# Computed values for crystals that contain cobalt: density of states near the Fermi level and maximum atomic spin moment

The table below lists the density of states near the Fermi level and maximum atomic spin moment of 14 crystals that contain cobalt, all calculated with PBEsol in GPAW.

```
crystal	structure	DOS within 0.2 eV of the Fermi level (states/eV per atom)	max. spin moment of an atom (μB)
Hf5Co4Ni	P4/mmm	0.98	0.0
CoGe	R-3m	0.82	0.2
Co3RuSi4	R3	0.60	0.3
CoMo	R-3m	1.19	0.4
CoNiAs2O6	P4mm	0.42	0.6
VCr5Co4	P4/mmm	0.92	1.6
CoCu5	P-3m1	0.52	1.6
CoNi	P4/nmm	1.25	1.7
CoNi	WC type	1.02	1.7
Co6NiPd	Pm	1.10	1.7
Co3Pt2	C2/m	0.97	1.8
CoPd	R-3m	1.08	1.9
In2Fe4Co	R-3m	0.66	2.4
Fe2Co3Pt3	P-4m2	0.83	2.9
```

For the crystals at hand, the maximum atomic spin moment does not follow the density of states near the Fermi level in any recognisable way.